**Table: density, mean nearest-neighbour distance and Fermi velocity for crystals that contain hafnium**

We ran PBE calculations in VASP on 8 crystals that contain hafnium and collected their density, mean nearest-neighbour distance and Fermi velocity in the table below. Whether all of these crystals can be made is not something these calculations reveal. Some of them exist only on paper.

```
crystal           density (g/cm³)  mean nearest-neighbour distance (Å)  mean Fermi velocity (×10⁵ m/s)
YHf2V (Pmm2)                 9.20                                 3.03                             2.2
HfSiSnC (Pmm2)               7.56                                 2.18                             3.2
MgHf (WC type)               7.69                                 3.04                             3.7
HfGa (WC type)              10.53                                 2.93                             3.9
HfVCN (P4/mmm)               9.86                                 2.16                             4.2
HfSb (CsCl type)            11.19                                 3.07                             4.5
HfWCN (R3m)                 14.40                                 2.20                             6.4
HfTaC2 (R-3m)               13.48                                 2.26                             7.4
```

The Fermi velocity and the density mostly rise together here, with a few crystals out of step. Take HfSiSnC (Fermi velocity 3.2 ×10⁵ m/s, density 7.56 g/cm³) and YHf2V (Fermi velocity 2.2 ×10⁵ m/s, density 9.20 g/cm³). The first has the higher Fermi velocity, but its density is lower, which goes against the trend. The density ranges from 7.56 g/cm³ for HfSiSnC up to 14.40 g/cm³ for HfWCN.